# Calculated effective electron masses of crystals that contain lead

The table lists effective electron masses for 8 crystals that contain lead, calculated with PBE in Quantum ESPRESSO 7.5. These calculations use structures relaxed earlier with PBEsol. The calculations do not produce the mean atomic mass. The formula determines it.

| crystal | mean atomic mass (u) | electron mass (mₑ) |
|---|---|---|
| ZrHfPb2O6 (Fm-3m) | 78.0 | 0.27 |
| CaHf2PbO6 (P4/mmm) | 70.0 | 0.62 |
| ZnSnPbCl6 (P312) | 67.1 | 0.34 |
| HfSnPb2O6 (I4mm) | 80.8 | 0.32 |
| ZrHfPb2O6 (R3m) | 78.0 | 0.35 |
| CaSnPbCl6 (P312) | 64.3 | 0.63 |
| Pb2SeS (P-4m2) | 131.4 | 0.44 |
| PtPb4O6 (R-3c) | 101.8 | 0.40 |

The table shows no consistent connection between effective electron mass and mean atomic mass. Of all entries, ZrHfPb2O6 (Fm-3m) shows the smallest effective electron mass, 0.27 mₑ, and CaSnPbCl6 the largest effective electron mass, 0.63 mₑ.